Progress table: mean nearest-neighbour distance and density of crystals of three elements

I have now computed mean nearest-neighbour distance and density for 7 crystals of three elements with PBE+D3(BJ), running GPAW, and the results are collected in the following table. The mean atomic mass in the table is not a calculated result. It follows directly from the formula of each crystal.

```
crystal          mean nearest-neighbour distance (Å)  mean atomic mass (u)  density (g/cm³)
MgSn3O4 (Amm2)                                  2.11                  55.6             5.37
Zn2AsBr (R3m)                                   2.44                  71.4             4.75
HfWS4 (Pmma)                                    2.45                  81.8             7.08
Ta2ZnS4 (P-3m1)                                 2.47                  79.4             7.83
Ru2I3Br3 (Amm2)                                 2.58                 102.8             5.95
NbTeSe (P-3m1)                                  2.65                  99.8             7.13
BiSb7Te12 (R3m)                                 3.02                 129.6             6.84
```

BiSb7Te12 comes out with the largest mean nearest-neighbour distance in the table, 3.02 Å, while the smallest mean nearest-neighbour distance, 2.11 Å, belongs to MgSn3O4. On the whole, a higher mean atomic mass is mostly found in the crystals whose mean nearest-neighbour distance is larger. The trend fails for Ta2ZnS4 and HfWS4. Ta2ZnS4 leads in mean nearest-neighbour distance, 2.47 Å to 2.45 Å, and yet its mean atomic mass of 79.4 u is lower than the 81.8 u of HfWS4.